### Calculated mean nearest-neighbour distances for crystals that contain bismuth

This table covers mean nearest-neighbour distances for 18 crystals that contain bismuth. The numbers come from calculations. They were run in VASP 6.6.1 with LDA. The mean atomic mass is known from the formula alone. The calculations do not produce it.

```
crystal             structure  mean nearest-neighbour distance (Å)  mean atomic mass (u)
BiI                 CsCl type                                3.406                   168
RuBiO3       cubic perovskite                                2.110                    72
TaPb2BiO6                 R-3                                2.126                    90
BiSe                    P-3m1                                2.913                   144
BiSb3S6                   R3m                                2.707                    77
Hf3Ru3BiAsP               P-6                                2.535                   128
BiSbTe3                   R3m                                3.048                   143
CuBiTeO                P4/nmm                                2.466                   104
BiI                 rock salt                                3.283                   168
Bi5SbTe5Se4                Cm                                2.938                   141
ZrPbBi2O6                  R3                                2.175                    81
Ba2NbBiO6              P4/mmm                                2.246                    67
LaAl2BiO6               I-42m                                2.001                    50
CoBi                NiAs type                                2.618                   134
CuBiSeO                P4/nmm                                2.383                    92
Ag2Bi2Se3S               Imm2                                2.744                   113
Ba2TaBiO6              P4/mmm                                2.235                    76
TaNbBi2                  Imm2                                2.834                   173
```

BiI (CsCl type) has the largest mean nearest-neighbour distance in the table, at 3.406 Å. LaAl2BiO6 has the smallest, at 2.001 Å. Compare the mean nearest-neighbour distance with the mean atomic mass. Crystals with a larger mean nearest-neighbour distance mostly have a higher mean atomic mass too. This is a tendency, not a rule. Not every pair fits. BiSb3S6 has the larger mean nearest-neighbour distance, 2.707 Å compared with 2.466 Å for CuBiTeO. Its mean atomic mass, 77 u, is lower than the 104 u of CuBiTeO.